# Table of minimum direct gaps for crystals that contain silicon

Using GPAW and HSE06@PBE, we calculated the minimum direct gaps for 17 crystals that contain silicon, and the table shows the results. For the geometry, an earlier relaxation with PBE was used. The mean atomic mass is not a calculated result. It follows directly from each crystal's formula.

```
crystal     structure  mean atomic mass (u)  minimum direct gap (eV)
SiGe           Pmc2_1                    50                     1.25
Si2SnC3          Imm2                    35                     1.99
ZrSiO4           Pmmm                    31                     3.42
Si3N4          P6_3/m                    20                     5.96
ZrSi2O6            C2                    27                     7.10
Mg4SiSnO8        C2/m                    27                     4.67
SiGeCO6            P2                    23                     6.20
Si3GeSn2N8         Pm                    36                     3.23
Mg4SiSnO8       F-43m                    27                     4.76
SiC              R-3m                    20                     2.69
SnSiO4           Fmmm                    35                     4.03
Lu2Si3N4O3    P-42_1m                    45                     4.64
Y2Si3N4O3     P-42_1m                    31                     4.85
Si7GeSn2           Cm                    51                     1.13
Ge2SiN4        P2_1/m                    33                     4.21
Si9Ge5             C2                    44                     1.50
Si14GeSn        P-4m2                    37                     0.87
```

Crystals with a larger minimum direct gap tend to have a lower mean atomic mass, though not in every case. Y2Si3N4O3 and SiC go against this trend. Y2Si3N4O3 has the larger minimum direct gap (4.85 eV against 2.69 eV), yet its mean atomic mass is higher, at 31 u against 20 u. The minimum direct gap barely differs between Mg4SiSnO8 (C2/m) (4.67 eV) and Lu2Si3N4O3 (4.64 eV), but the mean atomic mass clearly does, at 27 u and 45 u.